**Calculated Debye temperature, Young's modulus, longitudinal speed of sound and Poisson's ratio for crystals of space group R3m**

I calculated the Debye temperature, Young's modulus, longitudinal speed of sound and Poisson's ratio of 9 crystals of space group R3m with PBEsol. The program used was VASP 6.6.1. The results are collected in the table.

| crystal | elastic Debye temperature (K) | Young's modulus (GPa) | longitudinal speed of sound (km/s) | Poisson's ratio |
|---|---|---|---|---|
| ZnAlPS | 433 | 103.7 | 6.45 | 0.29 |
| ZnAlAsS | 368 | 94.4 | 5.57 | 0.28 |
| TlSiP | 274 | 87.3 | 4.27 | 0.27 |
| GeSnTeSe | 241 | 73.1 | 3.67 | 0.23 |
| ZnAlSbS | 294 | 71.1 | 4.72 | 0.29 |
| AlIn3SbAs3 | 236 | 63.9 | 4.04 | 0.30 |
| BiSb7 | 197 | 62.8 | 3.26 | 0.26 |
| RbBrO3 | 231 | 32.7 | 3.07 | 0.23 |
| RbK3ZnP2 | 193 | 21.1 | 3.55 | 0.30 |

The Debye temperature and the longitudinal speed of sound seem to rise together. There may be exceptions to this. One exception can be seen when RbBrO3 is compared with RbK3ZnP2. RbBrO3 has the higher Debye temperature, 231 K against 193 K. But its longitudinal speed of sound is lower, 3.07 km/s against 3.55 km/s.

The 3 crystals that contain sulfur have a mean longitudinal speed of sound of 5.58 km/s. The other crystals have a mean longitudinal speed of sound of 3.64 km/s. In the series ZnAlPS 6.45 km/s, ZnAlAsS 5.57 km/s, ZnAlSbS 4.72 km/s, one element is replaced by the next one down its group. Each step decreases the longitudinal speed of sound. The table spans values of the longitudinal speed of sound from 3.07 km/s to 6.45 km/s. The top value is found for ZnAlPS. The bottom value is found for RbBrO3.